### Minimum direct gap, effective electron mass and effective hole mass: values for crystals of three elements

Listed here are 15 crystals of three elements with their minimum direct gap, effective electron mass and effective hole mass. The values were calculated with LDA, using SIESTA. The geometries were taken from an earlier relaxation with PBEsol. Unlike the other columns, the mean atomic mass comes from the formula rather than from the calculations.

| crystal | structure | mean atomic mass (u) | minimum direct gap (eV) | electron mass (mₑ) | hole mass (mₑ) |
|---|---|---|---|---|---|
| AlBN2 | P3m1 | 16.5 | 5.4 | 0.5 | 0.85 |
| TiSi3O8 | R-3m | 21.7 | 4.3 | 3.7 | 1.45 |
| GaAl3N4 | Pm | 25.8 | 3.7 | 0.3 | 0.65 |
| ZnSiO3 | Ibam | 28.3 | 3.6 | 0.5 | 1.63 |
| Na3ZnCl5 | I4/mcm | 34.6 | 3.6 | 0.4 | 2.18 |
| LiH2N | I-4 | 5.7 | 3.3 | 0.5 | 4.21 |
| SnSiO4 | P2 | 35.1 | 2.1 | 0.5 | 4.55 |
| YScN2 | P3m1 | 40.5 | 1.9 | 0.7 | 0.44 |
| ZnAl2Te4 | I-4 | 90.0 | 1.7 | 0.3 | 0.28 |
| KLiS2 | P6_3/mmc | 27.5 | 1.7 | 0.7 | 0.96 |
| Ga2CdSe4 | I-4 | 81.1 | 1.3 | 0.1 | 0.27 |
| Zn3CdTe4 | P6_3mc | 102.4 | 1.1 | 0.1 | 0.20 |
| LiInTe | Pnma | 83.1 | 1.0 | 0.2 | 0.33 |
| ScSbSe3 | Cc | 80.7 | 0.9 | 0.4 | 0.41 |
| GaIn2P3 | P3m1 | 65.4 | 0.5 | 0.1 | 0.14 |

A larger minimum direct gap generally goes with a lower mean atomic mass in this table, with some exceptions. Compared with GaIn2P3, ZnAl2Te4 has the larger minimum direct gap (1.7 eV against 0.5 eV) and yet the higher mean atomic mass (90.0 u against 65.4 u).

GaAl3N4 and LiH2N also depart from the tendency: GaAl3N4 has the larger minimum direct gap (3.7 eV against 3.3 eV), yet its mean atomic mass of 25.8 u is higher than the 5.7 u of LiH2N. Of the crystals listed, AlBN2 has the largest minimum direct gap, at 5.4 eV, and GaIn2P3 the smallest, at 0.5 eV. The 4 crystals that contain nitrogen have a mean minimum direct gap of 3.6 eV, against 2.0 eV for the others.